The minimum direct gap and mean nearest-neighbour distance reported here for 11 films that contain chlorine are calculated values. They were obtained with SIESTA, using PBEsol.

\begin{tabular}{lrrrr}
\hline
crystal & crystal structure & film & minimum direct gap (eV) & mean nearest-neighbour distance (Å) \\
\hline
RbBa2PCl2(11-20) & P-6m2 & 6.7 Å & 0.622 & 3.044 \\
Si4Cl(111) & – & 13 Å, H-capped, Cl at the surface & 1.439 & 2.253 \\
CuCl(110) & zinc blende & 16.9 Å & 1.541 & 2.269 \\
Rb2LiRhCl6(10-10) & P-3m1 & 6.0 Å & 1.651 & 2.540 \\
Cs2TiCl6(111) & Fm-3m & 5.9 Å & 2.340 & 2.605 \\
CsTlICl(110) & P4mm & 13.7 Å & 2.959 & 3.128 \\
KCl(110) & CsCl type & 10.6 Å & 4.722 & 3.191 \\
Li4BrCl3(11-20) & R-3m & 9.3 Å & 4.731 & 2.479 \\
CaCl2(010) & Pnnm & 12.8 Å & 5.331 & 2.686 \\
CsClO4(001) & F-43m & 16.2 Å & 5.346 & 1.778 \\
Na2ClF(110) & P4/mmm & 5.3 Å & 5.493 & 2.416 \\
\hline
\end{tabular}

The minimum direct gap ranges from 0.622 eV for RbBa2PCl2(11-20) to 5.493 eV for Na2ClF(110). When the crystals are compared by mean nearest-neighbour distance, no consistent trend in the minimum direct gap is observed.